For 17 crystals that contain zirconium we have calculated the densities of states near the Fermi level with optB88-vdW, using VASP 6.6.1, and the results are collected in the following table. The crystal structures used here had been relaxed beforehand with PBEsol. The mean atomic mass listed in the table follows from the formula of each crystal and does not depend on the calculations.

| crystal | mean atomic mass (u) | DOS within 0.2 eV of the Fermi level (states/eV per atom) |
|---|---|---|
| ZrNb7 (P2/m) | 92.70 | 1.57 |
| Zr4NbN5 (I4/mmm) | 52.78 | 0.35 |
| Zr2Ag (I4/mmm) | 96.77 | 0.65 |
| ZrNbCN (R3m) | 52.54 | 0.33 |
| ZrFe2 (cubic Laves) | 67.64 | 1.03 |
| ZrHfC2 (R-3m) | 73.43 | 0.14 |
| ZrSi2SnC2 (Imm2) | 48.35 | 0.45 |
| SrZrBi2 (R-3m) | 149.20 | 0.26 |
| Sr2ZrRuO6 (I4/m) | 46.35 | 0.27 |
| Sr2ZrMoO6 (P4/mmm) | 45.84 | 0.28 |
| ZrTiV2Si4 (Pmmm) | 44.16 | 0.58 |
| ZrHfTi2Si4 (Pmmm) | 59.72 | 0.53 |
| Zr2NbN3 (P-3m1) | 52.90 | 0.36 |
| ZrWC2 (P-6m2) | 74.77 | 0.64 |
| ZrHfSe4 (R-3m) | 97.60 | 0.34 |
| Zr2ZnAl2Ni (C2/m) | 60.08 | 0.75 |
| ZrNbSi2 (Immm) | 60.08 | 0.45 |

- For these crystals, knowing the density of states near the Fermi level tells us little about the mean atomic mass, since the two are not clearly related here.
- The density of states near the Fermi level ranges from 0.14 states/eV per atom for ZrHfC2 up to 1.57 states/eV per atom for ZrNb7.
- Among the crystals, 3 contain strontium. Their density of states near the Fermi level averages 0.27 states/eV per atom, and that of the others averages 0.58 states/eV per atom.

We should keep in mind that such calculations say nothing about whether every one of these crystals can be made. Some of them are known only on paper.